### Crystals of space group Pm that contain phosphorus: volume per atom and lattice parameter c

Below are the volume per atom and lattice parameter c of 6 crystals of space group Pm that contain phosphorus. None of these numbers are measured. They come from CHGNet 0.3.0 calculations done in the chgnet package.

| crystal | volume per atom (Å³) | c (Å) |
|---|---|---|
| B2AsP | 12.8 | 8.1411 |
| AlBP2 | 15.7 | 8.9863 |
| NaLaZn2Cd2P4 | 21.8 | 7.3096 |
| AlGa2InP4 | 21.9 | 6.8527 |
| Al12SbAs9P2 | 23.4 | 9.9220 |
| Al4Sb2AsP | 25.4 | 8.4252 |

Looking at the lattice parameter c, the range runs from 6.8527 Å for AlGa2InP4 up to 9.9220 Å for Al12SbAs9P2. Comparing the volume per atom with the lattice parameter c across the table, no obvious trend shows up. If you take only the 3 crystals that contain arsenic, their mean lattice parameter c is 8.8294 Å. For the others it is 7.7162 Å.